Results for crystals that contain sulfur: formation energy, Poisson's ratio and elastic constant C12

Runs in MACE with MACE-MPA-0 gave the formation energy, Poisson's ratio and elastic constant C12 of the 9 crystals that contain sulfur listed in the table.

```
crystal            formation energy (eV/atom)  Poisson's ratio  C12 (GPa)
CaTiSO2 (P3m1)                          -2.58           0.3411        100
LiYSO (P3m1)                            -2.34           0.3476         79
ScGaAg2S4 (I-42m)                       -0.80           0.3914         57
Zn2BeHgS4 (P3m1)                        -0.63           0.3168         51
MgZn4SeS4 (R3m)                         -0.90           0.3107         50
Zn2Hg2SeS3 (P3m1)                       -0.43           0.3343         41
GeSn2S3 (P-3m1)                         -0.32           0.3297         39
EuS (rock salt)                         -2.17           0.2125         15
HfSnS4 (I-4)                            -0.76           0.1851         -4
```

Crystals with a higher elastic constant C12 mostly had a higher Poisson's ratio as well. CaTiSO2 and ScGaAg2S4 were one exception. Although CaTiSO2 had the higher elastic constant C12 (100 GPa, against 57 GPa for ScGaAg2S4), its Poisson's ratio of 0.3411 was lower than the 0.3914 of ScGaAg2S4.

For Zn2BeHgS4 and Zn2Hg2SeS3 the tendency did not hold either. The elastic constant C12 was 51 GPa for Zn2BeHgS4 and 41 GPa for Zn2Hg2SeS3, so the elastic constant C12 of Zn2BeHgS4 was higher. The Poisson's ratio was 0.3168 for Zn2BeHgS4 and 0.3343 for Zn2Hg2SeS3, so the Poisson's ratio of Zn2BeHgS4 was lower. The Poisson's ratio ranged from 0.1851 for HfSnS4 up to 0.3914 for ScGaAg2S4.